# Data brief: electron affinity, ionisation energy and band gap of films that contain arsenic

Using r2SCAN+D3(BJ) in GPAW, the electron affinity, ionisation energy and band gap were calculated for 7 films that contain arsenic, and the results are tabulated below. The geometries used were relaxed with r2SCAN in advance.

```
crystal          crystal structure    film  electron affinity (eV)  ionisation energy (eV)  band gap (eV)
GaInAs2(11-20)                 R3m   4.2 Å                   3.517                     5.5          1.934
Al3As2P(11-20)                P3m1   7.9 Å                   4.177                     5.8          1.589
AlGa2As2P(010)                Imm2   7.9 Å                   4.061                     5.5          1.414
AlIn2As3(100)                I-4m2  10.5 Å                   4.108                     5.2          1.090
AlGa2SbAs2(100)              I-4m2   8.2 Å                   3.970                     5.0          1.046
AlGa4As5(010)                   Cm   6.0 Å                   4.800                     5.4          0.571
BAs(110)               zinc blende  11.8 Å                   4.895                     5.3          0.431
```

Where the band gap is larger, the electron affinity is mostly smaller. Compare Al3As2P(11-20) with AlGa2SbAs2(100): the band gap is 1.589 eV against 1.046 eV, so larger for Al3As2P(11-20), while the electron affinity of Al3As2P(11-20) is larger, 4.177 eV against 3.970 eV. The largest band gap belongs to GaInAs2(11-20) and the smallest band gap to BAs(110).